# Densities of states near the Fermi level of crystals of two elements

For this exercise I calculated the densities of states near the Fermi level of 7 crystals of two elements with SCAN, running VASP, and collected the results in the table below. Before these calculations, I relaxed the crystal structures with a different method, r2SCAN. Only the mean atomic mass is not a calculated result here. The formula determines it.

| crystal | structure | DOS within 0.2 eV of the Fermi level (states/eV per atom) | mean atomic mass (u) |
|---|---|---|---|
| OsSe4 | C2/m | 0.262 | 101.22 |
| AuSb4 | I4_1/a | 0.508 | 136.80 |
| Ta2Se5 | Cmmm | 0.573 | 108.11 |
| PtRu9 | P-6m2 | 0.816 | 110.47 |
| V2Co | I4/mcm | 1.095 | 53.61 |
| Pt3Ru5 | P-6m2 | 1.053 | 136.32 |
| Si3Pb | Fmm2 | 0.037 | 72.86 |

The highest density of states near the Fermi level in the table belongs to V2Co (1.095 states/eV per atom), the lowest to Si3Pb (0.037 states/eV per atom). Mean atomic mass does not follow density of states near the Fermi level here in any way I can make out.